# Table of formation energy, lattice parameter a and minimum direct gap for crystals of space group Cmm2 that contain sulfur

The table below lists the formation energy, lattice parameter a and minimum direct gap of 6 crystals of space group Cmm2 that contain sulfur, calculated with PBEsol in Quantum ESPRESSO.

| crystal | formation energy (eV/atom) | a (Å) | minimum direct gap (eV) |
|---|---|---|---|
| TaCu3Se2S2 | -0.558 | 7.65 | 2.08 |
| Mg3CdTe2S2 | -0.922 | 8.62 | 1.36 |
| Be3CdTe2S2 | -0.521 | 7.70 | 1.15 |
| MgCd3Se2S2 | -0.766 | 8.37 | 1.15 |
| ZnCd3Se2S2 | -0.615 | 8.23 | 0.79 |
| Zn3CdTe2S2 | -0.513 | 8.22 | 0.65 |

Where the lattice parameter a is larger, the formation energy is mostly lower. Not every pair follows the pattern. For Zn3CdTe2S2 and TaCu3Se2S2, the lattice parameters a are 8.22 Å and 7.65 Å, so Zn3CdTe2S2 has the larger lattice parameter a, yet the formation energies are -0.513 eV/atom and -0.558 eV/atom, and the formation energy of Zn3CdTe2S2 is the higher one. The lattice parameter a ranges from 7.65 Å for TaCu3Se2S2 to 8.62 Å for Mg3CdTe2S2.